Each row gives density, degree of spin polarisation near the Fermi level and mean nearest-neighbour distance for one of 7 crystals of two elements. The values come from PBEsol calculations in VASP.

```
crystal          density (g/cm³)  degree of spin polarisation (%)  mean nearest-neighbour distance (Å)
Ag6Mo (Fm-3m)               9.49                              6.6                                 2.84
GdGa (R-3m)                 7.63                             25.6                                 3.01
MnW (R-3m)                 14.56                             10.6                                 2.61
CrO2 (P4_2/mnm)             5.00                            100.0                                 1.88
Fe4N (P-43m)                7.51                             60.2                                 1.76
MnCo (P4/mmm)               9.36                             27.5                                 2.41
Ni5Pd3 (P2/m)              10.52                             75.7                                 2.52
```

Where the mean nearest-neighbour distance is larger, the degree of spin polarisation near the Fermi level is mostly lower. Compare GdGa with Ag6Mo. The mean nearest-neighbour distance is 3.01 Å for GdGa and 2.84 Å for Ag6Mo. The degree of spin polarisation near the Fermi level is 25.6 % for GdGa and 6.6 % for Ag6Mo, so GdGa has the higher degree of spin polarisation near the Fermi level despite its larger mean nearest-neighbour distance. The mean nearest-neighbour distance ranges from 1.76 Å for Fe4N to 3.01 Å for GdGa.